# Films with (001) faces: density of states near the Fermi level and surface energy

For 11 films with (001) faces, density of states near the Fermi level and surface energy were calculated with GPAW with local orbitals at the PBEsol level, and the results are collected below.

```
crystal,crystal structure,film,DOS within 0.2 eV of the Fermi level (states/eV per atom),surface energy (J/m²)
AgF(001),rock salt,12.2 Å,0.4,0.42
AuSn4(001),Ccce,6.5 Å,0.4,0.66
SiP2(001),Pa-3,11.4 Å,0.1,0.77
CoS2(001),Pa-3,8.1 Å,0.5,0.88
MnS2(001),Pa-3,5.4 Å,0.3,1.03
PtSi(001),Pnma,5.9 Å,0.5,1.79
Ti2Si3Ge(001),P2/c,8.6 Å,0.7,2.01
HfC(001),rock salt,13.9 Å,0.1,2.05
PtMo(001),Pmma,14.7 Å,0.9,2.71
Co2P(001),Pnma,6.5 Å,1.3,2.87
Co(001),fcc,3.5 Å,1.4,3.84
```

Taking the 3 crystals that contain cobalt separately, their mean density of states near the Fermi level is 1.1 states/eV per atom, and that of the others 0.4 states/eV per atom. With some exceptions, the crystals whose density of states near the Fermi level is higher also show a higher surface energy. The trend does not hold for CoS2(001) and HfC(001). Although CoS2(001) has the higher density of states near the Fermi level (0.5 states/eV per atom against 0.1 states/eV per atom), its surface energy is lower: 0.88 J/m² against 2.05 J/m².